# Computed band gaps of crystals of space group I-4

I ran PBEsol calculations in FLEUR for 16 crystals of space group I-4, and the table gives their band gaps. The mean atomic mass is fixed by the formula of each crystal, so it is not an output of the calculations. The PBEsol band gaps given here are likely smaller than measured ones, which is the usual pattern.

| crystal | mean atomic mass (u) | band gap (eV) |
|---|---|---|
| BAsO4 | 25.0 | 4.4 |
| Zr2SiGeO8 | 34.3 | 4.1 |
| SrHfTiPbO6 | 61.7 | 2.5 |
| Zn2GaPN4 | 35.9 | 2.4 |
| NaSrLiGeS4 | 39.8 | 2.4 |
| ZnGa2S4 | 47.6 | 2.3 |
| ZnAl2Se4 | 62.2 | 2.2 |
| Al2HgS4 | 54.7 | 2.1 |
| Al2HgTe4 | 109.3 | 1.1 |
| ZnGa2Te4 | 102.2 | 0.9 |
| ZnIn2Te4 | 115.1 | 0.9 |
| ZrSnSe4 | 87.6 | 0.8 |
| In2CdTe4 | 121.8 | 0.8 |
| AlIn4SbP4 | 73.2 | 0.8 |
| NbPS4 | 42.0 | 0.0 |
| Ga4InSb5 | 100.3 | 0.0 |

Averaged over the 3 crystals that contain oxygen, the band gap is 3.7 eV. For the rest it is 1.3 eV. The mean atomic mass and the band gap tend to move in opposite directions in this set. Against this trend, Al2HgTe4 has a band gap of 1.1 eV, which is larger than the 0.0 eV of NbPS4, although its mean atomic mass of 109.3 u is higher than the 42.0 u of NbPS4.